# Table of surface energy and mean nearest-neighbour distance for films with (110) faces

Listed are 10 films with (110) faces with their surface energy and mean nearest-neighbour distance, as calculated with PET-MAD-S 1.6 in UPET 0.3.1.

\begin{tabular}{lrrrr}
\hline
crystal & crystal structure & film & surface energy (J/m²) & mean nearest-neighbour distance (Å) \\
\hline
LaVN2F2(110) & Imma & 5.3 Å & 0.68 & 1.87 \\
Ta2AlCu(110) & Pmmm & 7.0 Å & 2.25 & 2.72 \\
CaSe(110) & rock salt & 12.5 Å & 0.90 & 2.89 \\
TiNbSi4(110) & F222 & 6.2 Å & 2.60 & 2.46 \\
GaSb(110) & zinc blende & 8.8 Å & 0.57 & 2.64 \\
WSi2(110) & I4/mmm & 9.1 Å & 2.28 & 2.54 \\
WP2(110) & C2/m & 5.8 Å & 1.42 & 2.37 \\
CdS(110) & rock salt & 17.2 Å & 0.80 & 2.65 \\
Cu(110) & fcc & 6.3 Å & 1.87 & 2.44 \\
BaHfZn2(110) & P4/mmm & 5.0 Å & 0.84 & 2.87 \\
\hline
\end{tabular}

LaVN2F2(110) has the smallest mean nearest-neighbour distance (1.87 Å), and CaSe(110) the largest (2.89 Å). Across the table, mean nearest-neighbour distance does not follow surface energy in any evident way.